# Table: effective electron mass and minimum direct gap of crystals of four elements

Below: effective electron mass and minimum direct gap for 11 crystals of four elements, as calculated with r2SCAN in GPAW. Mean atomic masses were taken from the formulas, not from the calculations.

<table>
<tr><th>crystal</th><th>electron mass (mₑ)</th><th>minimum direct gap (eV)</th><th>mean atomic mass (u)</th></tr>
<tr><td>ZnHg3SeS3 (Pm)</td><td>0.05</td><td>0.3</td><td>105</td></tr>
<tr><td>Cd4Te2SeS (P-42m)</td><td>0.10</td><td>0.9</td><td>102</td></tr>
<tr><td>MgCdHgS3 (P3m1)</td><td>0.15</td><td>1.2</td><td>72</td></tr>
<tr><td>Y2ZnP2Br2 (R3m)</td><td>0.26</td><td>0.6</td><td>66</td></tr>
<tr><td>AlGa2Ag3S6 (P31c)</td><td>0.38</td><td>1.7</td><td>57</td></tr>
<tr><td>MgZnSiO4 (C2/m)</td><td>0.39</td><td>4.1</td><td>26</td></tr>
<tr><td>Sc2ZnGeO6 (P-6m2)</td><td>0.55</td><td>0.5</td><td>32</td></tr>
<tr><td>HfSi2GeO8 (P3)</td><td>0.61</td><td>5.3</td><td>36</td></tr>
<tr><td>BaSr2Ti3O9 (Cmmm)</td><td>0.62</td><td>2.5</td><td>40</td></tr>
<tr><td>ScInCu2O4 (P2/m)</td><td>0.65</td><td>1.7</td><td>44</td></tr>
<tr><td>Sr3ZrTi2O9 (Cmmm)</td><td>0.68</td><td>2.9</td><td>40</td></tr>
</table>

Of the crystals in the table, Sr3ZrTi2O9 had the largest effective electron mass (0.68 mₑ) and ZnHg3SeS3 the smallest effective electron mass (0.05 mₑ). Crystals with a larger effective electron mass mostly had a lower mean atomic mass. Against this tendency, the mean atomic mass of ScInCu2O4 (44 u) was higher than that of MgZnSiO4 (26 u), even though ScInCu2O4 had the larger effective electron mass (0.65 mₑ against 0.39 mₑ). For Sr3ZrTi2O9 and Sc2ZnGeO6 the tendency did not hold either. The effective electron mass was 0.68 mₑ for Sr3ZrTi2O9 and 0.55 mₑ for Sc2ZnGeO6, so the effective electron mass of Sr3ZrTi2O9 was larger. The mean atomic mass was 40 u for Sr3ZrTi2O9 and 32 u for Sc2ZnGeO6, so the mean atomic mass of Sr3ZrTi2O9 was higher. Mean effective electron mass: 0.58 mₑ for the 6 crystals that contain oxygen, 0.19 mₑ for the others.